**Results for crystals of space group P-3m1 that contain silver: longitudinal speed of sound and Poisson's ratio**

The table below lists the longitudinal speed of sound and Poisson's ratio of 8 crystals of space group P-3m1 that contain silver, calculated with PBEsol in GPAW. The mean atomic mass in the table is not a calculated result but follows directly from the chemical formula.

\begin{tabular}{lrrr}
\hline
crystal & longitudinal speed of sound (km/s) & Poisson's ratio & mean atomic mass (u) \\
\hline
CaAg2S2 & 4.562 & 0.315 & 63.99 \\
LiMg2Ag3 & 3.999 & 0.330 & 63.19 \\
BaAg2S2 & 3.795 & 0.366 & 83.44 \\
Ag2PbS2 & 3.627 & 0.361 & 97.41 \\
Li2MgAg3 & 3.589 & 0.366 & 60.30 \\
KAgCl2 & 3.382 & 0.412 & 54.47 \\
InAg2Au & 3.364 & 0.396 & 131.88 \\
K2AgBr3 & 2.893 & 0.376 & 70.96 \\
\hline
\end{tabular}

For most pairs of crystals, the one with the higher Poisson's ratio has the lower longitudinal speed of sound. KAgCl2 and K2AgBr3 run against this tendency. KAgCl2 has the higher Poisson's ratio of the two (0.412 and 0.376), while its longitudinal speed of sound is higher (3.382 km/s and 2.893 km/s). The highest Poisson's ratio in the table belongs to KAgCl2 (0.412), the lowest to CaAg2S2 (0.315).